Calculated densities for crystals of space group Pm-3m

Here are 8 crystals of space group Pm-3m with their densities. The values come from PBE calculations run in VASP. The mean atomic mass is taken from the formula, not from any of the calculations. Volumes from PBE are typically slightly too large, so the densities are slightly underestimated.

\begin{tabular}{lrr}
\hline
crystal & density (g/cm³) & mean atomic mass (u) \\
\hline
Li3H2 & 0.7 & 4.6 \\
MgBe3S & 1.9 & 16.7 \\
K3OF & 1.9 & 30.5 \\
HfAl3N & 6.2 & 54.7 \\
BePd3B & 8.2 & 67.8 \\
Zn4Tl & 6.9 & 93.2 \\
Cs3Cl2 & 2.5 & 93.9 \\
YZn3Hg & 6.8 & 97.1 \\
\hline
\end{tabular}

There is a general tendency for the density to be higher where the mean atomic mass is higher, with some exceptions. One exception is Cs3Cl2 compared with BePd3B: the mean atomic mass of Cs3Cl2 is higher (93.9 u against 67.8 u), but its density is lower, at 2.5 g/cm³ against 8.2 g/cm³.

Even though its atoms are heavier, Cs3Cl2 comes out less dense than BePd3B. The reason is the volume per atom, 62.97 Å³ for Cs3Cl2 versus 13.71 Å³ for BePd3B. Since density is mean atomic mass divided by that volume, the extra room more than cancels the extra mass. Zn4Tl and Cs3Cl2 are practically tied on mean atomic mass (93.2 u vs. 93.9 u), while the density differs clearly (6.9 g/cm³ vs. 2.5 g/cm³).